## Calculated minimum direct gap and volume per atom across crystals that contain oxygen

Calculations with PBEsol+D3(BJ) in SIESTA supplied the minimum direct gap and volume per atom shown here for 8 crystals that contain oxygen. Unlike the other columns, the mean atomic mass comes directly from the formula, not from calculation.

```
crystal    structure  minimum direct gap (eV)  mean atomic mass (u)  volume per atom (Å³)
Bi2SeO2       I4/mmm                      1.5                105.79                 18.03
BaBiBrO2        I4mm                      2.0                 91.64                 21.27
NaLiBi2O6         R3                      0.6                 54.39                 12.58
AlInO3      P6_3/mmc                      2.6                 37.96                 10.92
KClO3         P2_1/m                      5.0                 24.51                 15.98
Al2O3           C2/m                      4.9                 20.39                  9.28
Al2O3            R-3                      5.9                 20.39                  8.89
SiO2          rutile                      5.3                 20.03                  7.80
```

In general, a larger minimum direct gap goes with a lower mean atomic mass in this table. Consider Bi2SeO2 and NaLiBi2O6. Although the minimum direct gap of Bi2SeO2 is larger (1.5 eV against 0.6 eV), its mean atomic mass is higher: 105.79 u against 54.39 u. Al2O3 (R-3) has the largest minimum direct gap in the table, at 5.9 eV, and NaLiBi2O6 the smallest, at 0.6 eV.